### Calculated surface energy and mean nearest-neighbour distance for films with (010) faces

Here are calculated values for 14 films with (010) faces, covering surface energy and mean nearest-neighbour distance, obtained with rigid-ion Morse using LAMMPS.

```
crystal	crystal structure	film	surface energy (J/m²)	mean nearest-neighbour distance (Å)
Si3GeO8(010)	Immm	9.0 Å	1.956	1.73
Li4SiGeO6(010)	Cm	9.5 Å	0.766	1.74
Sc2TiSiO7(010)	Cm	13.0 Å	1.512	1.75
Al2O3(010)	Pbcn	4.8 Å	3.035	1.76
ZrSi3O8(010)	Cmmm	9.5 Å	1.957	1.77
GeO2(010)	Pbcn	13.5 Å	1.716	1.81
GeSnO4(010)	P2_12_12	7.7 Å	1.826	1.86
ZrTiO4(010)	P2_12_12	5.1 Å	1.826	1.91
Zn2SnO4(010)	Pbam	4.9 Å	0.911	1.92
MgZn3O4(010)	Amm2	11.7 Å	2.837	1.93
Mg2SnO4(010)	Pbam	14.7 Å	1.222	1.99
Li2ZrO3(010)	C2/c	13.6 Å	3.017	2.04
Mg3ZnO4(010)	C2/m	7.5 Å	1.998	2.04
Mg3Zn2O5(010)	Immm	6.4 Å	1.067	2.09
```

In this table the mean nearest-neighbour distance and the surface energy show no clear relation to each other. The mean nearest-neighbour distance is largest for Mg3Zn2O5(010), at 2.09 Å, and smallest for Si3GeO8(010), at 1.73 Å. Al2O3(010) and ZrSi3O8(010) are close in mean nearest-neighbour distance (1.76 Å compared with 1.77 Å) while their surface energy values, 3.035 J/m² and 1.957 J/m², are well apart.